# Work function and density of states near the Fermi level of films with (0001) faces

We run RPBE calculations in PySCF on 8 films with (0001) faces and collect their work function and density of states near the Fermi level in the table below. The structures we start from come out of an earlier relaxation with PBEsol, not with the method used here.

```
crystal     crystal structure                    film  work function (eV)  DOS within 0.2 eV of the Fermi level (states/eV per atom)
Co(0001)                    –  8 Å, Co at the surface               4.337                                                      0.699
RhIr(0001)                  –  9 Å, Ir at the surface               2.538                                                      1.529
FeCo(0001)                  –  8 Å, Fe at the surface               4.170                                                      1.060
Rh(0001)                    –  9 Å, Rh at the surface               5.171                                                      1.928
Ag(0001)                  hcp                   9.4 Å               4.249                                                      0.291
CoCu(0001)                  –  8 Å, Cu at the surface               4.700                                                      0.505
CoPd(0001)                  –  8 Å, Pd at the surface               4.729                                                      1.001
Cu(0001)             P6_3/mmc                   4.1 Å               4.648                                                      0.358
```

Rh(0001) has the largest work function in the table, 5.171 eV, and RhIr(0001) has the smallest, 2.538 eV. In this table, work function and density of states near the Fermi level don't track each other in any clear way. Compare FeCo(0001) and Ag(0001). Their work function is nearly equal (4.170 eV and 4.249 eV), while their density of states near the Fermi level is clearly apart (1.060 states/eV per atom and 0.291 states/eV per atom).